Gold-doped crystals: change in volume per atom, distance to the site's neighbours and substitution energy

Below are the calculated change in volume per atom, distance to the site's neighbours and substitution energy of 9 gold-doped crystals. All values were obtained with PET-MAD-S 1.6 in UPET.

```
crystal,crystal structure,defect,change in volume (%),mean distance to neighbours (Å),substitution energy (eV)
Ca4Ag2PbBi,R-3m,"Au-doped, cell of 32 atoms",-0.230,3.51,-0.97
PbTe,rock salt,"Au-doped, cell of 32 atoms",-1.967,3.14,1.72
Ag3Pt,Cu3Au type,"Au-doped, cell of 32 atoms",0.128,2.88,-0.05
Al3Ag,C2/m,"Au-doped, cell of 36 atoms",-0.037,2.84,-0.51
WMo7,Im-3m,"Au-doped, cell of 32 atoms",0.005,2.79,1.33
Mg2Zn4Te3S3,Cm,"Au-doped, cell of 36 atoms",-0.192,2.69,1.67
MoP,WC type,"Au-doped, cell of 36 atoms",1.371,2.55,3.29
Pt2MoSi3,Pmc2_1,"Au-doped, cell of 24 atoms",0.636,2.54,1.63
ZnCdO2,R-3m,"Au-doped, cell of 28 atoms",2.579,2.26,3.39
```

As a rule, though with exceptions, the crystals with a larger distance to the site's neighbours have a lower substitution energy. The tendency does not hold for Au-doped PbTe and Au-doped WMo7. Although Au-doped PbTe has the larger distance to the site's neighbours, 3.14 Å compared with 2.79 Å, its substitution energy of 1.72 eV is higher than the 1.33 eV of Au-doped WMo7. The 3 crystals that contain silver have a mean substitution energy of −0.51 eV, the others one of 2.17 eV. The highest substitution energy in the table belongs to Au-doped ZnCdO2, at 3.39 eV. The lowest substitution energy belongs to Au-doped Ca4Ag2PbBi, at −0.97 eV. Only neutral defects are treated, and atoms removed or added are taken from or given to the pure elements.